For 9 crystals of space group P4/mmm, we calculated the effective electron mass and band gap with LAK, using VASP 6.6.1, and the results are collected in the table below. The crystal structures used here had been relaxed beforehand with a different method, PBEsol. The mean atomic mass in the table is not a calculated result, but follows directly from the chemical formula.

| crystal | electron mass (mₑ) | band gap (eV) | mean atomic mass (u) |
|---|---|---|---|
| BaSr2Ti3O9 | 0.638 | 2.448 | 40.01 |
| Li4PbSe2I2 | 0.280 | 1.363 | 71.86 |
| La2YAlO6 | 0.630 | 2.306 | 48.97 |
| Mg2HfTiO6 | 0.325 | 1.933 | 37.10 |
| Ba2ZrHfO6 | 0.539 | 4.009 | 64.04 |
| Ca2TiSnO6 | 0.725 | 2.462 | 34.27 |
| ScPb2BiO6 | 0.323 | 0.560 | 76.43 |
| Sr2ZrHfO6 | 0.531 | 4.224 | 54.09 |
| Lu2ScAlO6 | 0.506 | 3.182 | 51.79 |

- There is a broad tendency for the effective electron mass to be smaller in crystals whose mean atomic mass is higher.
- Compare Ba2ZrHfO6 with Mg2HfTiO6. The mean atomic mass is higher for Ba2ZrHfO6 (64.04 u against 37.10 u), but the effective electron mass of Ba2ZrHfO6 is larger (0.539 mₑ against 0.325 mₑ).
- The effective electron mass ranges from 0.280 mₑ for Li4PbSe2I2 up to 0.725 mₑ for Ca2TiSnO6.